**Data set on crystals of three elements, with densities of states near the Fermi level**

For 10 crystals of three elements, densities of states near the Fermi level were calculated with PBE+D3 in CP2K 2026.2 and are given in the table. The crystal structures had been relaxed with PBE beforehand. Unlike the other columns, the mean atomic mass followed directly from the formula.

| crystal | structure | DOS within 0.2 eV of the Fermi level (states/eV per atom) | mean atomic mass (u) |
|---|---|---|---|
| KB2C6 | Amm2 | 0.23 | 15 |
| InBP2 | P3m1 | 0.10 | 47 |
| GaAl3As4 | P2/m | 0.31 | 56 |
| CuAgS2 | P2_1/c | 0.40 | 59 |
| MgAlAg2 | Heusler | 0.21 | 67 |
| Li3AuBr4 | I4/mmm | 0.09 | 67 |
| Zn2CuAg | P4/mmm | 0.25 | 76 |
| MgAgSb | P4/nmm | 0.31 | 85 |
| Cu3Ag3Sn2 | Pm | 0.25 | 94 |
| In3Sb2P | P3m1 | 0.06 | 103 |

The density of states near the Fermi level ranged from 0.06 states/eV per atom for In3Sb2P to 0.40 states/eV per atom for CuAgS2. The data gave no sign of a clear link between density of states near the Fermi level and mean atomic mass. The 5 crystals that contain silver had a mean density of states near the Fermi level of 0.28 states/eV per atom, the others one of 0.16 states/eV per atom.